### Ionisation energy, net spin moment per atom, surface energy and electron affinity of films that contain iron

Below are the ionisation energy, net spin moment per atom, surface energy and electron affinity of 8 films that contain iron. Each value was computed with PBE in the unnamed plane-wave code.

```
crystal	crystal structure	film	ionisation energy (eV)	net moment per atom (μB)	surface energy (J/m²)	electron affinity (eV)
La2ScFeO6(11-20)	P-6m2	3.8 Å	3.38	0.3	0.6	3.0
NaFeO2(11-20)	R-3m	9.2 Å	3.52	1.1	0.6	3.4
NaFeF3(110)	Cmcm	6.0 Å	3.91	0.8	0.3	3.5
Na2FeCoF6(110)	C2/m	8.9 Å	4.33	0.7	0.5	4.2
FeSiO3(001)	C2/c	7.5 Å	4.77	0.8	1.3	4.7
La2AlFeO6(11-20)	R-3	11.1 Å	4.85	0.5	0.9	4.5
FeCuSeO(11-20)	P3m1	5.2 Å	5.16	0.9	0.1	5.1
Fe2TeO6(001)	P4_2/mnm	9.0 Å	5.57	0.9	0.9	5.4
```

Of the crystals listed, Fe2TeO6(001) has the largest electron affinity, 5.4 eV, and La2ScFeO6(11-20) has the smallest, 3.0 eV. There is a general tendency for the ionisation energy to be higher where the electron affinity is larger. FeSiO3(001) and La2AlFeO6(11-20) run against this tendency. Although the electron affinity of FeSiO3(001) is larger, 4.7 eV as against 4.5 eV, its ionisation energy (4.77 eV) is lower than that of La2AlFeO6(11-20) (4.85 eV).